For 8 crystals that contain selenium, the density, refractive index and effective electron mass were calculated with r2SCAN using the unnamed plane-wave code, and the results are collected in the table below.

```
crystal,structure,density (g/cm³),long-wavelength refractive index,electron mass (mₑ)
MgZn3Te2Se2,C2,4.950,2.54,0.140
Zn3CdSe2S2,R3m,4.886,2.44,0.148
ZnGa2Se4,I-4,5.104,2.60,0.167
Al2Ag2SeS3,C2,4.195,2.34,0.223
Ga2TeSeS,Cc,4.554,2.46,0.408
Ge3SnSe2S6,P1,3.595,2.35,0.485
CuAg2Se2C3SN3,Cm,3.406,1.95,0.528
Na3NbSe4,I-43m,3.823,2.37,0.964
```

Of the crystals in the table, ZnGa2Se4 has the highest refractive index (2.60) and CuAg2Se2C3SN3 the lowest refractive index (1.95). The density and the refractive index broadly move together. A crystal with a higher density will usually have a higher refractive index, though not always. The trend does not hold everywhere. Compare Zn3CdSe2S2 and Ga2TeSeS, with a density of 4.886 g/cm³ and 4.554 g/cm³ respectively. Although Zn3CdSe2S2 has the higher density, its refractive index of 2.44 is lower than the 2.46 found for Ga2TeSeS.